Here are 9 crystals that contain iron. The columns show density, maximum atomic spin moment, density of states near the Fermi level and degree of spin polarisation near the Fermi level. These are calculated values. The method is optB88-vdW, and the program is SIESTA.

```json
[
  {"crystal": "Fe3Co3Pt2", "structure": "Pmmm", "density (g/cm³)": 12.03, "max. spin moment of an atom (μB)": 2.81, "DOS within 0.2 eV of the Fermi level (states/eV per atom)": 1.0, "degree of spin polarisation (%)": 59.83},
  {"crystal": "AlFePtRh", "structure": "Pmmm", "density (g/cm³)": 11.13, "max. spin moment of an atom (μB)": 3.02, "DOS within 0.2 eV of the Fermi level (states/eV per atom)": 0.8, "degree of spin polarisation (%)": 73.81},
  {"crystal": "FePd3", "structure": "Cu3Au type", "density (g/cm³)": 10.60, "max. spin moment of an atom (μB)": 3.35, "DOS within 0.2 eV of the Fermi level (states/eV per atom)": 0.9, "degree of spin polarisation (%)": 52.90},
  {"crystal": "FeRu", "structure": "Fd-3m", "density (g/cm³)": 10.19, "max. spin moment of an atom (μB)": 2.03, "DOS within 0.2 eV of the Fermi level (states/eV per atom)": 1.2, "degree of spin polarisation (%)": 11.95},
  {"crystal": "Zr2FePd3", "structure": "R-3m", "density (g/cm³)": 9.13, "max. spin moment of an atom (μB)": 2.55, "DOS within 0.2 eV of the Fermi level (states/eV per atom)": 1.1, "degree of spin polarisation (%)": 33.54},
  {"crystal": "ZnFe", "structure": "CsCl type", "density (g/cm³)": 8.20, "max. spin moment of an atom (μB)": 2.06, "DOS within 0.2 eV of the Fermi level (states/eV per atom)": 1.0, "degree of spin polarisation (%)": 50.48},
  {"crystal": "FeGe", "structure": "P6/mmm", "density (g/cm³)": 7.33, "max. spin moment of an atom (μB)": 1.45, "DOS within 0.2 eV of the Fermi level (states/eV per atom)": 0.8, "degree of spin polarisation (%)": 45.47},
  {"crystal": "FeCu3Se2S2", "structure": "Cmm2", "density (g/cm³)": 4.89, "max. spin moment of an atom (μB)": 2.78, "DOS within 0.2 eV of the Fermi level (states/eV per atom)": 0.4, "degree of spin polarisation (%)": 93.57},
  {"crystal": "FeClO", "structure": "Pmmn", "density (g/cm³)": 3.65, "max. spin moment of an atom (μB)": 3.54, "DOS within 0.2 eV of the Fermi level (states/eV per atom)": 1.0, "degree of spin polarisation (%)": 39.62}
]
```

The degree of spin polarisation near the Fermi level tends to go against the density of states near the Fermi level. Crystals whose density of states near the Fermi level is higher mostly have a degree of spin polarisation near the Fermi level that is lower. An exception is Fe3Co3Pt2 compared with FeGe. Its density of states near the Fermi level is higher: 1.0 states/eV per atom versus 0.8 states/eV per atom. Its degree of spin polarisation near the Fermi level is higher: 59.83 % versus 45.47 %. Among these crystals, FeRu has the highest density of states near the Fermi level. FeCu3Se2S2 has the lowest one.